We calculated the work function and density of states near the Fermi level for 6 films with (111) faces that contain rhodium and collected the results in the table below. The method was r2SCAN, and the program was GPAW. Before these calculations, the crystal structures had been relaxed with PBEsol.

```
crystal      crystal structure                     film  work function (eV)  DOS within 0.2 eV of the Fermi level (states/eV per atom)
Rh(111)                    fcc                   10.9 Å               5.128                                                        1.5
Rh2Ir3(111)                  –  11 Å, Rh at the surface               5.074                                                        1.3
Rh2Ru3(111)                  –  11 Å, Rh at the surface               4.874                                                        1.2
Pt2Rh3(111)                  –  11 Å, Pt at the surface               5.524                                                        1.1
Au2Rh3(111)                  –  11 Å, Au at the surface               5.147                                                        1.1
Rh2P(111)         antifluorite                   19.0 Å               4.622                                                        0.3
```

Of all the crystals, Rh(111) had the highest density of states near the Fermi level (1.5 states/eV per atom), while Rh2P(111) had the lowest (0.3 states/eV per atom). In this set of crystals, the density of states near the Fermi level told us little about the work function. We saw no clear pattern between them.